Minimum direct gaps of crystals of four elements

Calculated values of minimum direct gaps for 14 crystals of four elements are collected in the table. The calculations used TASK in GPAW. All structures come from an earlier relaxation with r2SCAN, a different method. Unlike the other columns, the mean atomic mass comes from the formula, not from the calculations.

```
crystal     structure  mean atomic mass (u)  minimum direct gap (eV)
InCu2BTe4         I-4                 95.39                     1.39
Zn2SiGeSb4        I-4                 89.81                     0.86
Zn2HgSe2S        Imm2                 86.89                     1.62
Ga2CdSiAs4      I-42m                 72.45                     1.34
LaLuMgO4         I4mm                 57.45                     4.39
LaAl2BiO6      P4/mmm                 49.78                     4.38
HfSiSn2O8        Immm                 47.67                     3.94
SrCaSn2O6        Imm2                 46.11                     3.64
Zn2SiGeP4         I-4                 44.42                     2.15
KMg2InS4        I-42m                 41.35                     4.49
TiGeSn2O8        Cmm2                 40.49                     3.02
Mg2HfGeO6          R3                 39.57                     6.11
SiGeSn2O8        Cmm2                 38.84                     3.16
LaYAl2O6        P-3m1                 37.78                     5.84
```

Mg2HfGeO6 shows the largest minimum direct gap here (6.11 eV), Zn2SiGeSb4 the smallest (0.86 eV). Crystals with a higher mean atomic mass mostly have a smaller minimum direct gap, though not without exceptions. Against the trend, the minimum direct gap of LaLuMgO4 (4.39 eV) is larger than that of TiGeSn2O8 (3.02 eV), even though the mean atomic mass of LaLuMgO4 is higher, 57.45 u against 40.49 u. Likewise, LaAl2BiO6 has a higher mean atomic mass than Zn2SiGeP4 (49.78 u vs. 44.42 u), and still the minimum direct gap of LaAl2BiO6, 4.38 eV, is larger than that of Zn2SiGeP4, 2.15 eV. Mg2HfGeO6 and SiGeSn2O8 have nearly the same mean atomic mass, 39.57 u and 38.84 u, yet clearly different values of minimum direct gap: 6.11 eV and 3.16 eV.

As with any calculation of this kind, there is no indication of whether all these crystals can be made. Some exist only on paper.